Elastic constant C13, transverse speed of sound, longitudinal speed of sound and Poisson's ratio computed for crystals of space group P3m1 that contain sulfur

For 10 crystals of space group P3m1 that contain sulfur, elastic constant C13, transverse speed of sound, longitudinal speed of sound and Poisson's ratio were calculated with LDA using CP2K 2026.2. The results are given below.

```
crystal     C13 (GPa)  transverse speed of sound (km/s)  longitudinal speed of sound (km/s)  Poisson's ratio
Zn2CdS3         51.27                             2.490                                5.00             0.34
Zn5HgS6         52.72                             2.498                                4.93             0.33
CdZnS2          50.19                             2.297                                4.73             0.35
ZnCd2S3         49.38                             2.144                                4.54             0.36
ZnHgS2          53.06                             1.925                                4.04             0.35
Cd4TeSeS2       40.60                             1.689                                3.74             0.37
Cd2Hg2SeS3      46.16                             1.580                                3.58             0.38
CdHgTeS         37.47                             1.457                                3.24             0.37
GeSnSeS         22.03                             1.754                                3.19             0.28
CdHg2Te2S       35.24                             1.399                                3.07             0.37
```

The highest elastic constant C13 in the table belongs to ZnHgS2 (53.06 GPa), the lowest to GeSnSeS (22.03 GPa). In general, where the longitudinal speed of sound is higher, the elastic constant C13 is higher too. Compare Zn2CdS3 (longitudinal speed of sound 5.00 km/s, elastic constant C13 51.27 GPa) with ZnHgS2 (longitudinal speed of sound 4.04 km/s, elastic constant C13 53.06 GPa). Here the crystal with the higher longitudinal speed of sound has the lower elastic constant C13. Averaged over the 5 crystals that contain zinc, the elastic constant C13 is 51.32 GPa. Averaged over the rest, it is 36.30 GPa.